Calculated values of the change in volume per atom and distance to the site's neighbours for 11 hafnium-doped crystals are summarized below. The calculations used PBEsol as implemented in VASP.

<table>
<tr><th>crystal</th><th>crystal structure</th><th>defect</th><th>change in volume (%)</th><th>mean distance to neighbours (Å)</th></tr>
<tr><td>TiO2</td><td>I4_1/amd</td><td>Hf-doped, cell of 30 atoms</td><td>2.16</td><td>2.0419</td></tr>
<tr><td>ScAlGaN3</td><td>P3m1</td><td>Hf-doped, cell of 24 atoms</td><td>0.38</td><td>2.1854</td></tr>
<tr><td>TaNbC2</td><td>P-6m2</td><td>Hf-doped, cell of 32 atoms</td><td>0.65</td><td>2.1984</td></tr>
<tr><td>TaNbCo6</td><td>P4/mmm</td><td>Hf-doped, cell of 32 atoms</td><td>0.53</td><td>2.5701</td></tr>
<tr><td>LaYAl2O6</td><td>R32</td><td>Hf-doped, cell of 40 atoms</td><td>-0.48</td><td>2.1444</td></tr>
<tr><td>InRu</td><td>CsCl type</td><td>Hf-doped, cell of 32 atoms</td><td>-0.06</td><td>2.7647</td></tr>
<tr><td>Zr2CN</td><td>P4/mmm</td><td>Hf-doped, cell of 32 atoms</td><td>-0.26</td><td>2.2808</td></tr>
<tr><td>Ta2NbIr</td><td>Heusler</td><td>Hf-doped, cell of 32 atoms</td><td>0.36</td><td>2.7982</td></tr>
<tr><td>Ti5Ge3</td><td>P6_3/mcm</td><td>Hf-doped, cell of 32 atoms</td><td>1.29</td><td>2.6918</td></tr>
<tr><td>ZnCu</td><td>R-3m</td><td>Hf-doped, +1.5% biaxial strain in the (111) plane, cell of 32 atoms</td><td>1.30</td><td>2.6435</td></tr>
<tr><td>LaAlO3</td><td>R-3c</td><td>Hf-doped, cell of 40 atoms</td><td>-0.67</td><td>2.6048</td></tr>
</table>

The change in volume per atom ranges from -0.67 % for Hf-doped LaAlO3 to 2.16 % for Hf-doped TiO2. Within this table, the distance to the site's neighbours and the change in volume per atom show no clear relation. A mean change in volume per atom of -0.26 % is found for the 3 crystals that contain aluminium, compared with 0.75 % for the rest.